Point defects in crystals that contain sulfur and their calculated outward shift of the neighbours and defect formation energy

For 12 point defects in crystals that contain sulfur, the table reports outward shift of the neighbours and defect formation energy as obtained from calculations with PET-OMat-S+D3(BJ). These calculations were carried out in UPET.

```json
[
  {"crystal": "Mo4Se7S", "crystal structure": "Pm", "defect": "Se-on-Mo antisite (site 1 of 4), cell of 24 atoms", "mean outward shift of neighbours (Å)": 0.12, "defect formation energy (eV)": 4.78},
  {"crystal": "W2Se3S", "crystal structure": "P3m1", "defect": "Se-on-W antisite (next to 6 Se), cell of 24 atoms", "mean outward shift of neighbours (Å)": 0.11, "defect formation energy (eV)": 4.38},
  {"crystal": "Hf2SeS3", "crystal structure": "P3m1", "defect": "Se vacancy, cell of 23 atoms", "mean outward shift of neighbours (Å)": 0.04, "defect formation energy (eV)": 3.39},
  {"crystal": "MoSeS", "crystal structure": "P3m1", "defect": "Se vacancy (site 4 of 4), cell of 35 atoms", "mean outward shift of neighbours (Å)": 0.01, "defect formation energy (eV)": 2.98},
  {"crystal": "Sn3SeS5", "crystal structure": "P3m1", "defect": "S-on-Sn antisite (site 1 of 3), cell of 36 atoms", "mean outward shift of neighbours (Å)": -0.04, "defect formation energy (eV)": 2.82},
  {"crystal": "ZrTiS4", "crystal structure": "P3m1", "defect": "S vacancy (site 3 of 4), cell of 23 atoms", "mean outward shift of neighbours (Å)": 0.26, "defect formation energy (eV)": 2.51},
  {"crystal": "Sb2Te2S", "crystal structure": "P3m1", "defect": "Sb vacancy (site 5 of 6), cell of 44 atoms", "mean outward shift of neighbours (Å)": 0.15, "defect formation energy (eV)": 1.36},
  {"crystal": "Sn2Se3S", "crystal structure": "Pm", "defect": "Sn-on-S antisite, cell of 24 atoms", "mean outward shift of neighbours (Å)": -0.02, "defect formation energy (eV)": 1.21},
  {"crystal": "SbSI", "crystal structure": "Pnma", "defect": "I-on-S antisite, cell of 24 atoms", "mean outward shift of neighbours (Å)": 0.20, "defect formation energy (eV)": 0.71},
  {"crystal": "Hf3Se2S4", "crystal structure": "P3m1", "defect": "Se-on-S antisite (site 3 of 4), cell of 36 atoms", "mean outward shift of neighbours (Å)": 0.03, "defect formation energy (eV)": 0.57},
  {"crystal": "GaInSeS", "crystal structure": "P3m1", "defect": "Se-on-S antisite (next to 3 In), cell of 32 atoms", "mean outward shift of neighbours (Å)": 0.03, "defect formation energy (eV)": 0.31},
  {"crystal": "In2SeS", "crystal structure": "P3m1", "defect": "S-on-Se antisite (site 2 of 2), cell of 32 atoms", "mean outward shift of neighbours (Å)": -0.03, "defect formation energy (eV)": -0.25}
]
```

The outward shift of the neighbours and the defect formation energy do not appear to be related in any clear way in these data. Crystals that contain selenium number 9 in this table. Their mean outward shift of the neighbours is 0.03 Å, compared with 0.20 Å for the others. At 0.26 Å, the outward shift of the neighbours of the S vacancy in ZrTiS4 is the largest in the set. At -0.04 Å, that of the S-on-Sn antisite in Sn3SeS5 is the smallest.

Only neutral defects are treated. The reference for the exchanged atoms is the pure elements.